Listed here are 9 crystals that contain phosphorus together with their densities of states near the Fermi level, which were computed with PBEsol+D3(BJ) using GPAW. Each structure entered these calculations after a prior relaxation with PBE+D3(BJ). The mean atomic mass listed in the table is not a result of the calculations but follows directly from the chemical formula.

```
crystal    structure  DOS within 0.2 eV of the Fermi level (states/eV per atom)  mean atomic mass (u)
Cd2BiPTe6       P31m                                                       0.47                 123.0
AuSbPI          P3m1                                                       0.52                 119.2
AlPN2          P-6m2                                                       0.37                  21.5
AuSbPF          P3m1                                                       0.53                  92.2
Cd2SbPTe6         Cm                                                       0.38                 114.3
AuBiPF          P3m1                                                       0.50                 114.0
AlB3P2N2        P3m1                                                       0.23                  18.7
GaB3P2N2        P3m1                                                       0.21                  24.0
InB3P2N2        P3m1                                                       0.29                  29.7
```

There is a general tendency for the mean atomic mass to be higher in crystals whose density of states near the Fermi level is higher. AuSbPF and Cd2BiPTe6 go against this: AuSbPF has the higher density of states near the Fermi level of the two (0.53 states/eV per atom against 0.47 states/eV per atom), yet its mean atomic mass is lower (92.2 u against 123.0 u). Along the series AlB3P2N2 0.23 states/eV per atom, GaB3P2N2 0.21 states/eV per atom, InB3P2N2 0.29 states/eV per atom, the density of states near the Fermi level does not change in one direction all the way. Among the 3 crystals that contain boron, the density of states near the Fermi level averages 0.24 states/eV per atom, whereas the others give a mean of 0.46 states/eV per atom. Of all the crystals in the table, AuSbPF shows the highest density of states near the Fermi level (0.53 states/eV per atom) and GaB3P2N2 the lowest (0.21 states/eV per atom).